Using UPET 0.3.1 at the PET-OMAD-S level, we calculated the minimum optical phonon frequency and mean nearest-neighbour distance of 15 crystals of two elements. The results are tabulated below.

\begin{tabular}{lrrr}
\hline
crystal & structure & min. optical phonon at Γ (cm⁻¹) & mean nearest-neighbour distance (Å) \\
\hline
BiP & R3m & 150.68 & 2.7418 \\
Ni3Si & Cu3Au type & 205.34 & 2.4479 \\
Ag5Pt3 & R-3m & 80.95 & 2.7976 \\
GaPt & P2\_13 & 68.24 & 2.5875 \\
NaAu2 & cubic Laves & 52.05 & 2.9147 \\
Si5Ge3 & Amm2 & 63.67 & 2.3729 \\
ZrHf & WC type & 77.40 & 3.1193 \\
Si7C & Pmm2 & 106.68 & 2.1334 \\
Si5Sn & P-3m1 & 38.26 & 2.3931 \\
CaGa & Cmcm & 106.09 & 2.8805 \\
SrSi2 & CdI2 type & 158.10 & 2.6420 \\
LiMg & WC type & 154.25 & 3.0742 \\
ReMo & P3m1 & 42.88 & 2.7270 \\
Si3Ge & R-3m & -75.33 & 2.4730 \\
Ga6As & R-3m & 51.35 & 2.4239 \\
\hline
\end{tabular}

The minimum optical phonon frequency ranges from -75.33 cm⁻¹ for Si3Ge to 205.34 cm⁻¹ for Ni3Si. In this table, the minimum optical phonon frequency and the mean nearest-neighbour distance show no clear relationship. Although the minimum optical phonon frequency of Si7C (106.68 cm⁻¹) is close to that of CaGa (106.09 cm⁻¹), their mean nearest-neighbour distance differs markedly: 2.1334 Å against 2.8805 Å.

Phonon frequencies are tabulated with imaginary frequencies shown as negative values. A structure with at least one of these is not stable in this form.